This table covers 9 films that contain cadmium. The columns give mean nearest-neighbour distance, electron affinity and band gap, calculated with PBE using GPAW 26.7.0.

| crystal | crystal structure | film | mean nearest-neighbour distance (Å) | electron affinity (eV) | band gap (eV) |
|---|---|---|---|---|---|
| Cs2CdCl4(100) | I4/mmm | 8.1 Å | 2.8633 | 2.8 | 3.03 |
| Cd2AsCl(11-20) | P3m1 | 4.5 Å | 2.5555 | 3.7 | 1.76 |
| CdTe(110) | zinc blende | 9.4 Å | 2.8042 | 3.9 | 1.38 |
| ZnCd2TeSe2(11-20) | P3m1 | 8.8 Å | 2.5668 | 4.2 | 1.39 |
| Cd3TeSeS(010) | Imm2 | 8.8 Å | 2.6110 | 4.3 | 1.16 |
| CdSe(110) | zinc blende | 10.9 Å | 2.6350 | 4.5 | 1.21 |
| CdSbS2Cl(001) | Pnma | 19.2 Å | 2.5350 | 4.5 | 0.90 |
| ZnCdO2(11-20) | R3m | 5.1 Å | 1.9645 | 4.6 | 1.08 |
| CdS(110) | zinc blende | 18.8 Å | 2.5311 | 4.7 | 1.33 |

For the mean nearest-neighbour distance, ZnCdO2(11-20) marks the low end of the table and Cs2CdCl4(100) the high end. Sorting by the electron affinity roughly sorts the crystals by the mean nearest-neighbour distance in reverse. The tendency does not hold for CdSe(110) and Cd2AsCl(11-20). CdSe(110) has a larger electron affinity (4.5 eV vs. 3.7 eV). Its mean nearest-neighbour distance is nonetheless larger (2.6350 Å vs. 2.5555 Å).